## Crystals that contain iridium compared by degree of spin polarisation near the Fermi level and maximum atomic spin moment

The table lists the degree of spin polarisation near the Fermi level and maximum atomic spin moment of 7 crystals that contain iridium, calculated with LDA (VWN) in FLEUR MaX-R8.1. The structures were not relaxed with the method used here but were obtained earlier with PBEsol. The mean atomic mass is not a calculated result. It follows directly from the chemical formula.

```json
[
  {"crystal": "TiAlCoIr (Pmmm)", "degree of spin polarisation (%)": 10, "mean atomic mass (u)": 82, "max. spin moment of an atom (μB)": 0.6},
  {"crystal": "AlCoIr2 (P3m1)", "degree of spin polarisation (%)": 2, "mean atomic mass (u)": 118, "max. spin moment of an atom (μB)": 0.9},
  {"crystal": "CoIr (R-3m)", "degree of spin polarisation (%)": 3, "mean atomic mass (u)": 126, "max. spin moment of an atom (μB)": 1.2},
  {"crystal": "CoIr (P-3m1)", "degree of spin polarisation (%)": 2, "mean atomic mass (u)": 126, "max. spin moment of an atom (μB)": 1.5},
  {"crystal": "Co5Ir (C2/m)", "degree of spin polarisation (%)": 24, "mean atomic mass (u)": 81, "max. spin moment of an atom (μB)": 1.7},
  {"crystal": "FeIr2Sn (Heusler)", "degree of spin polarisation (%)": 70, "mean atomic mass (u)": 140, "max. spin moment of an atom (μB)": 2.9},
  {"crystal": "Mn2Au3Ir3 (P-4m2)", "degree of spin polarisation (%)": 44, "mean atomic mass (u)": 160, "max. spin moment of an atom (μB)": 3.7}
]
```

Sorted by maximum atomic spin moment, the crystals fall roughly into the same order by degree of spin polarisation near the Fermi level. A larger maximum atomic spin moment usually comes with a higher degree of spin polarisation near the Fermi level. The tendency does not hold for CoIr (P-3m1) and TiAlCoIr. The maximum atomic spin moment of CoIr (P-3m1), 1.5 μB, is larger than that of TiAlCoIr, 0.6 μB, but its degree of spin polarisation near the Fermi level, 2 %, is lower than the 10 % of TiAlCoIr.